For 10 crystals that contain fluorine I computed the formation energy and band gap with r2SCAN+rVV10 in the unnamed plane-wave code, and the results are collected in the table below.

```
crystal                formation energy (eV/atom)  band gap (eV)
Ta2CuP3F3 (Cm)                             -1.193          0.000
InCuCl2F2 (P4mm)                           -1.545          0.000
BaF2 (Pnma)                                -4.217          7.717
Ba4Cl5F3 (Pm)                              -3.448          5.722
LuCuCl2F2 (P4mm)                           -2.544          1.138
In2CdF4 (I4/mmm)                           -1.992          2.602
NaMgF3 (Pnma)                              -3.547          8.055
ScNbSn2F6 (Amm2)                           -2.493          0.000
SrZnF4 (Cmc2_1)                            -3.438          5.096
Sr2Ti2As2OF2 (I4/mmm)                      -2.668          0.000
```

- There is a general tendency for the band gap to be smaller where the formation energy is higher, with some exceptions.
- This does not hold for In2CdF4 and Sr2Ti2As2OF2: the formation energy of In2CdF4 is higher (-1.992 eV/atom compared with -2.668 eV/atom), but its band gap is larger, 2.602 eV against 0.000 eV.
- The mean formation energy is -1.761 eV/atom over the 3 crystals that contain copper and -3.115 eV/atom over the others.